Crystals that contain cobalt: Young's modulus and Poisson's ratio

Using UPET 0.3.1 with PET-OMat-S, the Young's modulus and Poisson's ratio were calculated for 6 crystals that contain cobalt. The table below shows what came out.

| crystal | Young's modulus (GPa) | Poisson's ratio |
|---|---|---|
| CaCo2O6 (P-31m) | 108.63 | 0.3195 |
| CoRuSi4 (P4/mmm) | 122.93 | 0.3686 |
| Ti4FeCo3 (Im-3m) | 172.06 | 0.3189 |
| In2CoCu (Heusler) | 72.37 | 0.3810 |
| TaCo2Ni (Pmm2) | 202.00 | 0.3207 |
| FeCoNi2Pt4 (Pmmm) | 265.97 | 0.2353 |

The Young's modulus spans a range from 72.37 GPa for In2CoCu up to 265.97 GPa for FeCoNi2Pt4. These are the lowest and highest values in the table. In this table, a higher Young's modulus mostly comes with a lower Poisson's ratio. We should read this as a tendency, since not every pair of crystals follows it. CoRuSi4 does not follow this pattern. Its Young's modulus of 122.93 GPa is higher than the 108.63 GPa of CaCo2O6, yet its Poisson's ratio, 0.3686, is higher than that of CaCo2O6 (0.3195).